Calculated outward shift of the neighbours and density of states near the Fermi level of point defects in crystals that contain tellurium

The table lists the outward shift of the neighbours and density of states near the Fermi level of 12 point defects in crystals that contain tellurium, calculated with PBEsol in the unnamed plane-wave code.

| crystal | crystal structure | defect | mean outward shift of neighbours (Å) | DOS within 0.4 eV of the Fermi level (states/eV per atom) |
|---|---|---|---|---|
| Ir3Te4Se4 | P-1 | Ir-on-Te antisite (site 2 of 2), cell of 33 atoms | −0.12 | 0.40 |
| La2BiTe | I4_1/amd | Bi-on-Te antisite, cell of 32 atoms | 0.00 | 0.46 |
| ReMoTe2S2 | Imm2 | S-on-Mo antisite, cell of 24 atoms | −0.25 | 0.40 |
| Y4TeSe2 | R-3m | Y vacancy (6-fold site), cell of 27 atoms | −0.08 | 0.65 |
| Cr5Te8 | C2/m | Te vacancy (site 1 of 3), cell of 25 atoms | 0.08 | 0.43 |
| PdTe | NiAs type | Pd vacancy, cell of 31 atoms | −0.02 | 0.50 |
| Y8SbAs3Te4 | R-3m | Te vacancy (site 1 of 2), cell of 31 atoms | −0.11 | 0.40 |
| Cd3Te2Se | C2 | Se vacancy, cell of 23 atoms | 0.05 | 0.04 |
| NiTe | NiAs type | Ni vacancy, cell of 31 atoms | −0.01 | 0.61 |
| GaInTe2 | Pm | In vacancy (site 3 of 3), cell of 23 atoms | −0.03 | 0.36 |
| TaTeS | F-43m | Ta vacancy, cell of 23 atoms | −0.01 | 0.51 |
| Hf2SiGeTe2 | P-4m2 | Ge-on-Si antisite, cell of 24 atoms | 0.02 | 0.17 |

Within this set, the density of states near the Fermi level does not follow the outward shift of the neighbours in any clear way. The largest outward shift of the neighbours in the table belongs to the Te vacancy in Cr5Te8, at 0.08 Å. The smallest outward shift of the neighbours belongs to the S-on-Mo antisite in ReMoTe2S2, at −0.25 Å.